Computed electron affinity, minimum direct gap and ionisation energy across films with (110) faces

Calculations with vdW-DF2 in SIESTA provided the electron affinity, minimum direct gap and ionisation energy of 6 films with (110) faces, which are summarized in the table below. The crystal structures used here had been relaxed beforehand with PBEsol.

| crystal | crystal structure | film | electron affinity (eV) | minimum direct gap (eV) | ionisation energy (eV) |
|---|---|---|---|---|---|
| In2Ge2O7(110) | C2/m | 15.7 Å | 6.1 | 1.59 | 7.5 |
| GaInP2(110) | I-42d | 6.0 Å | 4.8 | 0.92 | 5.5 |
| PbTe(110) | rock salt | 11.5 Å | 4.4 | 0.38 | 4.6 |
| Sn(110) | Ia-3 | 5.6 Å, H-capped | 4.1 | 0.95 | 5.0 |
| GaAgSe2(110) | I-42d | 4.2 Å | 4.0 | 2.38 | 6.2 |
| InP(110) | zinc blende | 4.2 Å | 3.7 | 1.96 | 5.5 |

When the crystals are compared pairwise, the one with the higher ionisation energy mostly has the larger minimum direct gap too. Against this trend, In2Ge2O7(110) has a higher ionisation energy than GaAgSe2(110) (7.5 eV versus 6.2 eV), and still the minimum direct gap of In2Ge2O7(110) is smaller: 1.59 eV against 2.38 eV.